### Computed lattice parameter a, density and formation energy across crystals of space group P-62m that contain tellurium

For 6 crystals of space group P-62m that contain tellurium, the lattice parameter a, density and formation energy were calculated with SevenNet-l3i5 using SevenNet, and the results are given below.

\begin{tabular}{lrrr}
\hline
crystal & a (Å) & density (g/cm³) & formation energy (eV/atom) \\
\hline
Sc6RhTe2 & 7.81 & 5.21 & -0.821 \\
Sc6CoTe2 & 7.74 & 4.96 & -0.682 \\
Sc6NiTe2 & 7.80 & 4.93 & -0.700 \\
Sc6FeTe2 & 7.73 & 4.92 & -0.649 \\
Sc6GaTe2 & 7.82 & 4.81 & -0.740 \\
KNa2Te3 & 9.08 & 3.51 & -0.769 \\
\hline
\end{tabular}

Of all entries, KNa2Te3 has the largest lattice parameter a, 9.08 Å, and Sc6FeTe2 the smallest, 7.73 Å. In this table, the lattice parameter a tends to fall as the formation energy rises. The tendency does not hold for Sc6GaTe2 and Sc6RhTe2. With -0.740 eV/atom against -0.821 eV/atom, Sc6GaTe2 leads in formation energy, while its lattice parameter a of 7.82 Å is larger than the 7.81 Å of Sc6RhTe2.